### Net spin moment per atom outside the frozen 4f shells and volume per atom of crystals that contain cobalt

Below are 10 crystals that contain cobalt. We calculated their net spin moment per atom outside the frozen 4f shells and volume per atom with PBE, using VASP 6.6.1.

```json
[
  {"crystal": "TmY2Co13C2", "structure": "P6/mmm", "net moment per atom, without frozen 4f (μB)": 0.7, "volume per atom (Å³)": 12.6},
  {"crystal": "PrMn8Co4", "structure": "I4/mmm", "net moment per atom, without frozen 4f (μB)": 0.1, "volume per atom (Å³)": 12.8},
  {"crystal": "HoCo9Hg2", "structure": "P4/mbm", "net moment per atom, without frozen 4f (μB)": 1.1, "volume per atom (Å³)": 13.8},
  {"crystal": "Pr2Fe3CoSi4", "structure": "P4mm", "net moment per atom, without frozen 4f (μB)": 0.2, "volume per atom (Å³)": 15.8},
  {"crystal": "Sm4Co4Si5As2", "structure": "I4/mmm", "net moment per atom, without frozen 4f (μB)": 0.0, "volume per atom (Å³)": 16.7},
  {"crystal": "Tb3Co2Si3", "structure": "Cmcm", "net moment per atom, without frozen 4f (μB)": 0.0, "volume per atom (Å³)": 18.4},
  {"crystal": "Ho2CoSi3Ge", "structure": "Cmcm", "net moment per atom, without frozen 4f (μB)": 0.0, "volume per atom (Å³)": 18.6},
  {"crystal": "Sm2InCoNi", "structure": "Pbam", "net moment per atom, without frozen 4f (μB)": 0.0, "volume per atom (Å³)": 21.2},
  {"crystal": "Tb4CoAg", "structure": "F-43m", "net moment per atom, without frozen 4f (μB)": 0.0, "volume per atom (Å³)": 24.8},
  {"crystal": "Tb5Co2Pb", "structure": "I4/mcm", "net moment per atom, without frozen 4f (μB)": 0.0, "volume per atom (Å³)": 25.1}
]
```

Of all crystals in the table, Tb5Co2Pb has the largest volume per atom (25.1 Å³). TmY2Co13C2 has the smallest volume per atom (12.6 Å³). As a rule, a larger net spin moment per atom outside the frozen 4f shells comes with a smaller volume per atom. There may be exceptions. The trend is not strict. For HoCo9Hg2 the net spin moment per atom outside the frozen 4f shells is 1.1 μB, for TmY2Co13C2 it is 0.7 μB. So HoCo9Hg2 has the larger net spin moment per atom outside the frozen 4f shells. But the volume per atom of HoCo9Hg2 (13.8 Å³) is larger than that of TmY2Co13C2 (12.6 Å³).